### The density, minimum direct gap and volume per atom of crystals of space group P4/nmm

The following table gathers calculated density, minimum direct gap and volume per atom for 8 crystals of space group P4/nmm. The calculations were performed in Quantum ESPRESSO 7.5 at the PBEsol level. It should be borne in mind that the mean atomic mass follows from the formula rather than from the calculations.

```
crystal  density (g/cm³)  mean atomic mass (u)  minimum direct gap (eV)  volume per atom (Å³)
SrTiN2              4.78                  40.9                      0.7                 14.20
PbBrF               7.85                 102.0                      2.5                 21.58
CsNaSe              3.56                  78.3                      1.5                 36.53
LiLaSO              4.72                  48.5                      3.1                 17.07
SrMgF4              4.03                  31.3                      5.9                 12.90
NaZnP               3.61                  39.8                      0.9                 18.30
BaClF               4.66                  63.9                      5.2                 22.76
LiBeP               2.04                  15.6                      1.5                 12.72
```

There is a general tendency for the volume per atom to be larger in those crystals whose mean atomic mass is higher. Compare SrTiN2 with NaZnP: the mean atomic mass is higher for SrTiN2 (40.9 u, against 39.8 u), whereas the volume per atom is smaller (14.20 Å³, against 18.30 Å³). No crystal in the table exceeds CsNaSe in volume per atom (36.53 Å³), and none falls below LiBeP (12.72 Å³).